# The maximum atomic spin moments of crystals that contain manganese, calculated

Calculated values of maximum atomic spin moments follow for 8 crystals that contain manganese. Method: BLYP+U. Program: VASP 6.6.1. Crystal structures were relaxed with PBEsol before these calculations. Mean atomic mass is not a calculated result. It follows from the formula.

```
crystal                    mean atomic mass (u)  max. spin moment of an atom (μB)
Li2Mn3CoO8 (R3m)                          26.12                              2.97
MnS (Cmc2_1)                              43.50                              4.42
MnTe (Cmc2_1)                             91.27                              4.47
MnSe (Cmc2_1)                             66.95                              4.47
MnO (Cmc2_1)                              35.47                              4.50
VMnCuO4 (Cmcm)                            33.35                              4.52
MnBiS2Cl (C2/m)                           72.70                              4.59
RbMnF3 (cubic perovskite)                 39.48                              4.63
```

At the top of the range in maximum atomic spin moment stands RbMnF3, with 4.63 μB. At the bottom stands Li2Mn3CoO8, with 2.97 μB. In this set, the mean atomic mass does not follow the maximum atomic spin moment in any clear way.

The 3 crystals that contain oxygen have a mean maximum atomic spin moment of 4.00 μB. The others average 4.52 μB. MnBiS2Cl (4.59 μB) and RbMnF3 (4.63 μB) are close in maximum atomic spin moment, yet their mean atomic mass values, 72.70 u and 39.48 u, differ clearly.

Calculations of this kind do not show whether all of these crystals can be made. Some exist only on paper.